**Point defects in crystals that contain copper compared by defect formation energy and maximum atomic spin moment**

For 12 point defects in crystals that contain copper, the table gives defect formation energy and maximum atomic spin moment as calculated with PBE in Quantum ESPRESSO 7.5.

| crystal | crystal structure | defect | defect formation energy (eV) | max. spin moment of an atom (μB) |
|---|---|---|---|---|
| AlGaCu2O4 | P-3m1 | Al vacancy, cell of 31 atoms | 9.0 | 0.2 |
| MgCu2O4 | I4_1/a | Cu-on-Mg antisite, cell of 28 atoms | 5.0 | 0.5 |
| Cr2CuS4 | spinel | Cr vacancy, cell of 27 atoms | 3.7 | 2.5 |
| Na2CuAgO4 | Amm2 | Ag vacancy, +0.5% biaxial strain in the (100) plane, cell of 31 atoms | 3.4 | 0.5 |
| NaCuO | I4/mmm | Na vacancy, cell of 35 atoms | 2.4 | 0.1 |
| Ni2Cu | CdI2 type | Cu vacancy, cell of 26 atoms | 1.3 | 0.6 |
| Al2CoCu | P4/mmm | Cu-on-Co antisite, cell of 32 atoms | 0.8 | 0.4 |
| CuRhO2 | R-3m | Cu vacancy, cell of 27 atoms | 0.6 | 0.1 |
| ZnCdCu2F8 | Cccm | Zn interstitial, cell of 25 atoms | 0.0 | 0.5 |
| CoNiCu | P3m1 | Ni-on-Co antisite, cell of 27 atoms | −0.1 | 1.8 |
| ScInCu2O4 | P2/m | O interstitial, cell of 33 atoms | −0.2 | 0.4 |
| CaCuF4 | I4/mcm | Ca-on-Cu antisite, cell of 24 atoms | −6.5 | 0.7 |

The 6 crystals that contain oxygen have a mean maximum atomic spin moment of 0.3 μB, the others one of 1.1 μB. Across the table, the defect formation energy and the maximum atomic spin moment vary without a clear connection. The defects are neutral, and their energies are for atoms exchanged with the pure elements.